## Computed minimum optical phonon frequency and density for a set of crystals that contain gallium

Listed: minimum optical phonon frequency and density of 9 crystals that contain gallium. All values were calculated with MACE-MPA-0 in MACE.

| crystal | min. optical phonon at Γ (cm⁻¹) | density (g/cm³) |
|---|---|---|
| LuYGa2O6 (Imm2) | −88.8 | 7.3 |
| Sc2GaInSiO8 (Cm) | −87.2 | 4.7 |
| AlGaSe3 (R-3c) | −71.6 | 4.9 |
| Ga3InB (Pm-3m) | −34.5 | 6.2 |
| LaYGa2O6 (P3m1) | −28.5 | 6.1 |
| AlGa3Sb2P2 (Amm2) | 52.4 | 4.5 |
| Ga2Co3Ag3 (Pmmm) | 60.2 | 9.0 |
| GaInAsP (Pmm2) | 72.1 | 4.8 |
| LuGaIn2O6 (R3) | 115.5 | 7.6 |

The minimum optical phonon frequency ranges from −88.8 cm⁻¹ for LuYGa2O6 to 115.5 cm⁻¹ for LuGaIn2O6. Sorting by the minimum optical phonon frequency gives no clear ordering of the density. Similar minimum optical phonon frequency, different density: LuYGa2O6 has −88.8 cm⁻¹ and 7.3 g/cm³, Sc2GaInSiO8 has −87.2 cm⁻¹ and 4.7 g/cm³.

In the phonon table, imaginary frequencies are listed as negative values. A negative frequency indicates that the structure is not stable in the form computed.